Calculated shear modulus, isotopically pure lattice thermal conductivity at 300 K and elastic constant C12 for crystals of two elements

Below are shear modulus, isotopically pure lattice thermal conductivity at 300 K and elastic constant C12 of 10 crystals of two elements. We calculated them with UPET at the PET-MAD-S 1.6+D3(BJ) level.

```
crystal	structure	shear modulus (GPa)	lattice thermal conductivity at 300 K, single isotopes (W/(m K))	C12 (GPa)
AlAs	zinc blende	40.0	90.8	52.57
HfS2	CdI2 type	23.7	11.7	28.08
SrF2	fluorite	37.5	9.8	48.54
AlP	zinc blende	48.2	121.0	60.79
AlSb	zinc blende	26.2	43.6	40.82
InP	zinc blende	29.6	71.3	54.38
SnS2	CdI2 type	22.8	10.5	44.29
SiC	zinc blende	174.2	560.8	131.65
CaF2	fluorite	31.1	9.6	57.39
PdO2	CdI2 type	46.4	161.6	95.43
```

The elastic constant C12 ranges from 28.08 GPa for HfS2 to 131.65 GPa for SiC. In this table, elastic constant C12 and shear modulus tend to rise together. Compare InP (elastic constant C12 54.38 GPa, shear modulus 29.6 GPa) with SrF2 (elastic constant C12 48.54 GPa, shear modulus 37.5 GPa). Here the crystal with the higher elastic constant C12 has the lower shear modulus.